## Crystals of the NiAs type that contain antimony: lattice parameter c, density and mean nearest-neighbour distance

Each row is one of 8 crystals of the NiAs type that contain antimony. The lattice parameter c, density and mean nearest-neighbour distance come from calculations with SevenNet-0. The program was SevenNet.

```
crystal   c (Å)  density (g/cm³)  mean nearest-neighbour distance (Å)
SbS      7.7773             5.59                                2.882
AlSb     6.7368             5.16                                2.882
PdSb     5.6173             8.98                                2.785
PtSb     5.4932            12.34                                2.775
CrSb     5.8180             7.02                                2.748
MnSb     5.6021             7.24                                2.745
NiSb     5.1266             8.54                                2.596
FeSb     4.9570             8.44                                2.559
```

SbS has the largest lattice parameter c in the table, at 7.7773 Å. FeSb has the smallest lattice parameter c, at 4.9570 Å. Here mean nearest-neighbour distance and lattice parameter c mostly rise together. A larger mean nearest-neighbour distance usually comes with a larger lattice parameter c. PdSb and CrSb break the pattern. With 2.785 Å against 2.748 Å, PdSb has the larger mean nearest-neighbour distance. Its lattice parameter c of 5.6173 Å is smaller than the 5.8180 Å of CrSb. Down one group the lattice parameter c follows no single direction: NiSb 5.1266 Å, PdSb 5.6173 Å, PtSb 5.4932 Å.